**Table of minimum direct gaps for crystals that contain oxygen**

We calculated the minimum direct gaps of 13 crystals that contain oxygen. The method was HSE06@PBE. The program was GPAW 26.7.0. The results are collected in the table below. All structures had been relaxed in advance. That relaxation used PBE, a different method. The column with the mean atomic mass needs no calculation. You can get it from the formula alone.

| crystal | mean atomic mass (u) | minimum direct gap (eV) |
|---|---|---|
| NaNbSb2O6 (P4mm) | 45.5 | 2.279 |
| BaSrTeO (P4/mmm) | 92.1 | 2.727 |
| YBi2ClO4 (P4/mmm) | 75.8 | 2.817 |
| ZnCdPb4O6 (Cm) | 91.9 | 3.062 |
| Ba4ZrHf3S2O10 (P4mm) | 70.0 | 3.571 |
| NaLiNb2O6 (Cmmm) | 31.2 | 3.988 |
| BaZr2SnO6 (I-42m) | 53.4 | 4.128 |
| SrHfAl2O6 (P-3m1) | 41.6 | 4.597 |
| NbInO4 (P2/c) | 45.3 | 5.149 |
| Mg3ZnSi2O8 (R-3m) | 23.0 | 5.474 |
| ZrHf3O8 (Cmmm) | 62.9 | 5.651 |
| NbAlO4 (C2/m) | 30.6 | 5.857 |
| CsPH2O4 (P2_1) | 28.7 | 6.949 |

There is a tendency in the table. Crystals with a larger minimum direct gap generally show a lower mean atomic mass. It holds for most crystals, but not necessarily for all. Take ZrHf3O8 and NaLiNb2O6 as a counterexample. Their minimum direct gap values are 5.651 eV and 3.988 eV. Their mean atomic mass values are 62.9 u and 31.2 u. So ZrHf3O8 has the larger minimum direct gap, but its mean atomic mass is higher. Let us start with the minimum direct gap. CsPH2O4 has the largest minimum direct gap in the table, at 6.949 eV. NaNbSb2O6 has the smallest, at 2.279 eV.